# Table of Young's modulus and elastic constant C11 for crystals that contain calcium

For 9 crystals that contain calcium, the Young's modulus and elastic constant C11 were calculated with PBEsol, using Quantum ESPRESSO, and are collected in the table below. Note on the mass column: these values follow from the formulas and are not calculated results.

\begin{tabular}{lrrrr}
\hline
crystal & structure & Young's modulus (GPa) & mean atomic mass (u) & C11 (GPa) \\
\hline
CaGe2PbO6 & Fm-3m & 295.02 & 48.9 & 311 \\
CaLaAlO4 & I4mm & 229.62 & 38.6 & 279 \\
CaZnO2 & R-3m & 112.39 & 34.4 & 103 \\
Ca3PbO & Pm-3m & 111.48 & 68.7 & 111 \\
Ca4PdS6 & R-3c & 58.70 & 41.7 & 84 \\
CaPd & CsCl type & 56.98 & 73.2 & 80 \\
CaAl2S4 & I-4 & 46.72 & 31.8 & 89 \\
CaAl2Se4 & I-4 & 39.66 & 58.6 & 75 \\
CaBr2 & fluorite & 29.07 & 66.6 & 82 \\
\hline
\end{tabular}

The elastic constant C11 mostly follows the Young's modulus: crystals with a higher Young's modulus generally show a higher elastic constant C11. Compare CaZnO2 with Ca3PbO: the Young's modulus is higher for CaZnO2 (112.39 GPa) than for Ca3PbO (111.48 GPa), while the elastic constant C11 of CaZnO2 (103 GPa) is lower than that of Ca3PbO (111 GPa). This is an exception to the tendency. If we take only the 4 crystals that contain oxygen, the mean elastic constant C11 is 201 GPa. The crystals outside this group give a mean of 82 GPa. The elastic constant C11 ranges from 75 GPa for CaAl2Se4 to 311 GPa for CaGe2PbO6.